# Calculated maximum atomic spin moments of crystals that contain vanadium

Calculated maximum atomic spin moments (method PBEsol, code SIESTA) are tabulated for 12 crystals that contain vanadium. Before these calculations, all structures were relaxed with r2SCAN. No calculation is involved in the mean atomic mass. It is fixed by the formula.

| crystal | structure | mean atomic mass (u) | max. spin moment of an atom (μB) |
|---|---|---|---|
| HfVCo2 | P4/mmm | 87 | 1.14 |
| Ta2VCo6Ni3 | R3m | 79 | 0.41 |
| Ti6VSiC4 | P-6m2 | 35 | 0.95 |
| VCo2Ni | R-3m | 57 | 0.50 |
| NaVMnF6 | P4_2nm | 27 | 4.57 |
| VTlAgF6 | F-43m | 53 | 0.94 |
| NbVO4 | I-4m2 | 35 | 1.70 |
| HfVO4 | Pc | 49 | 0.97 |
| V2CrRh5 | Amm2 | 84 | 2.18 |
| VO2 | P4_2/mnm | 28 | 1.01 |
| HfVO4 | P2_12_12 | 49 | 1.03 |
| NaV2O5 | Pmmn | 26 | 0.44 |

Of all entries, the maximum atomic spin moment is largest for NaVMnF6, at 4.57 μB, and smallest for Ta2VCo6Ni3, at 0.41 μB. No systematic dependence of the maximum atomic spin moment on the mean atomic mass is apparent.